**Crystals of space group P-62m: density, elastic constant C12, elastic constant C44 and volume per atom**

For 7 crystals of space group P-62m, the density, elastic constant C12, elastic constant C44 and volume per atom were calculated in VASP 6.6.1 with PBEsol. The results are tabulated here.

```
crystal	density (g/cm³)	C12 (GPa)	C44 (GPa)	volume per atom (Å³)
Mg4AsCl5	2.3	38.45	16	24.884
SrP	3.6	34.65	33	27.525
SrAs	4.5	32.64	30	29.955
SrSb	4.8	29.79	24	35.977
Sc6GaTe2	5.1	55.88	58	21.702
Zr3Al3NiCu2	6.2	84.19	110	15.987
InAg5	10.5	108.00	24	17.311
```

Range of the elastic constant C12: from 29.79 GPa for SrSb to 108.00 GPa for InAg5. In most cases, the volume per atom is smaller where the elastic constant C12 is higher. One case against the trend: for InAg5 the elastic constant C12 is 108.00 GPa and the volume per atom is 17.311 Å³, for Zr3Al3NiCu2 the elastic constant C12 is 84.19 GPa and the volume per atom is 15.987 Å³. The higher elastic constant C12 here comes with the larger volume per atom. Along SrP 34.65 GPa, SrAs 32.64 GPa, SrSb 29.79 GPa, one element moves down its group and the elastic constant C12 drops each time. Mean elastic constant C12: 32.36 GPa for the 3 crystals that contain strontium, 71.63 GPa for the rest.